Using rSCAN in GPAW, we calculated the minimum direct gaps of 10 crystals of space group R3m, and the results are collected in the table below. The structures used here come from an earlier relaxation with PBE+D3(BJ), a different method from the one used for the values. The figure for mean atomic mass is no product of the calculations: the formula fixes it.

\begin{tabular}{lrr}
\hline
crystal & minimum direct gap (eV) & mean atomic mass (u) \\
\hline
InTe & 0.57 & 121 \\
In2SeS & 0.89 & 85 \\
MoTeSe & 1.46 & 101 \\
MoSeS & 1.71 & 69 \\
MoS2 & 1.84 & 53 \\
InS & 1.11 & 73 \\
Zn2AsI & 0.77 & 83 \\
Al2SeS & 2.82 & 41 \\
Mg2AsI & 1.29 & 63 \\
WS2 & 2.03 & 83 \\
\hline
\end{tabular}

The mean atomic mass and the minimum direct gap pull in opposite directions for most of these crystals, a higher mean atomic mass generally coming with a smaller minimum direct gap. One pair that breaks the pattern is WS2 and Mg2AsI. Although WS2 has a higher mean atomic mass (83 u, compared with 63 u for Mg2AsI), its minimum direct gap is larger (2.03 eV, compared with 1.29 eV). MoTeSe and Zn2AsI break the pattern too: MoTeSe has the higher mean atomic mass (101 u against 83 u), yet its minimum direct gap, at 1.46 eV, is larger than that of Zn2AsI (0.77 eV). If the table is split in two, the 3 crystals that contain indium average 0.86 eV in minimum direct gap, while the remaining ones average 1.70 eV.